**The volume per atom and band gap of crystals of space group R3**

Below you will find 12 crystals of space group R3. Their volume per atom and band gap were calculated with WC, and SIESTA was the program used. Keep in mind that the mean atomic mass needs no calculation of this kind, since the formula already fixes it.

```
crystal     volume per atom (Å³)  mean atomic mass (u)  band gap (eV)
Al3GaO6                      9.0                    25          4.539
YAl3O6                       9.7                    27          4.866
Al2GaInO6                    9.9                    33          3.005
ScGa3O6                     10.3                    35          3.109
ScAlIn2O6                   11.5                    40          2.660
Co3PdSi4                    11.5                    49          0.000
LiHf2InO6                   12.1                    57          3.763
Zn4CdCoO6                   12.3                    44          0.000
InAu4Bi                     20.3                   185          0.000
ZnCd5S6                     23.9                    68          1.347
Y3Au3Se4S2                  25.4                   103          0.000
Pt4Bi7Sb                    25.6                   197          0.000
```

One trend stands out: when the band gap is larger, the volume per atom is in most cases smaller. Exceptions do occur, such as ZnCd5S6 compared with Co3PdSi4. With 1.347 eV against 0.000 eV, ZnCd5S6 has the larger band gap, but its volume per atom (23.9 Å³) is larger than that of Co3PdSi4 (11.5 Å³). Of the crystals listed, 7 contain oxygen. Their mean band gap is 3.135 eV, while the others have a mean of 0.269 eV.